**Young's modulus, minimum direct gap and longitudinal speed of sound for crystals of four elements**

Covered here: 11 crystals of four elements, each with its Young's modulus, minimum direct gap and longitudinal speed of sound as calculated by LDA in GPAW 26.7.0.

| crystal | Young's modulus (GPa) | minimum direct gap (eV) | longitudinal speed of sound (km/s) |
|---|---|---|---|
| CsMg4As2P (P4/mmm) | 57 | 1.122 | 4.31 |
| CaAgTeF (P4/nmm) | 77 | 1.366 | 4.11 |
| MgZn2CdO4 (Pmm2) | 96 | 0.765 | 5.75 |
| AlGa2InS6 (R3) | 97 | 1.179 | 5.88 |
| AlGaSbP (Pmm2) | 99 | 0.394 | 5.31 |
| Al4SbAs2P (P-42m) | 100 | 0.555 | 5.83 |
| Y2Ni2SiTe (R3m) | 138 | 0.730 | 5.17 |
| Ba2TaSbO6 (Fm-3m) | 166 | 1.628 | 5.61 |
| GaB2SbAs2 (P3m1) | 178 | 0.170 | 5.93 |
| MgZnGe2O6 (R3) | 231 | 3.295 | 7.43 |
| Ba2TiSnO6 (Fm-3m) | 278 | 3.199 | 6.91 |

In general, a higher Young's modulus goes with a higher longitudinal speed of sound in this table. Y2Ni2SiTe and MgZn2CdO4 run against this tendency: Y2Ni2SiTe has the higher Young's modulus of the two (138 GPa against 96 GPa), yet its longitudinal speed of sound is lower (5.17 km/s against 5.75 km/s). Ba2TaSbO6 is another exception: its Young's modulus is higher than that of AlGa2InS6 (166 GPa vs. 97 GPa), yet its longitudinal speed of sound is lower (5.61 km/s vs. 5.88 km/s).